## Volumes per atom of crystals that contain gallium

For 11 crystals that contain gallium, I ran PBE calculations in the unnamed plane-wave code and collected the volumes per atom in the table below. The mean atomic mass is given by the composition, so it does not come out of the calculations.

```
crystal            volume per atom (Å³)  mean atomic mass (u)
YGa2N3 (P3m1)                    13.895                  45.1
Ga2Si3Ge (F222)                  17.285                  49.4
GaAlSb2 (P3m1)                   30.059                  85.1
LuGaIn2O6 (R3)                   12.585                  57.0
Ga4InSb5 (R3m)                   31.300                 100.3
ScZnGaO4 (Imma)                  11.489                  34.9
Al2Ga2AsP3 (Fmm2)                21.521                  45.2
Sc3Ga2InN6 (R3)                  13.780                  39.4
Ga4Ni (I4/mmm)                   17.445                  67.5
Ga4P3N (P3m1)                    18.544                  48.2
Y3GaO6 (R3)                      13.420                  43.2
```

Ga4InSb5 has the largest volume per atom in the table at 31.300 Å³, and ScZnGaO4 the smallest volume per atom at 11.489 Å³. There is a tendency for the volume per atom to be larger where the mean atomic mass is higher. LuGaIn2O6 has a higher mean atomic mass than YGa2N3 (57.0 u vs. 45.1 u), yet the volume per atom of LuGaIn2O6 is smaller: 12.585 Å³ vs. 13.895 Å³. The trend also fails for Ga2Si3Ge and Al2Ga2AsP3. For Ga2Si3Ge the mean atomic mass is 49.4 u, against 45.2 u for Al2Ga2AsP3, so its mean atomic mass is higher. Its volume per atom, however, is smaller: 17.285 Å³ compared with 21.521 Å³. For the 3 crystals that contain oxygen, the mean volume per atom comes to 12.498 Å³, compared with 20.479 Å³ for all other entries. Expect slightly low densities here, since PBE usually gives volumes slightly larger than measured.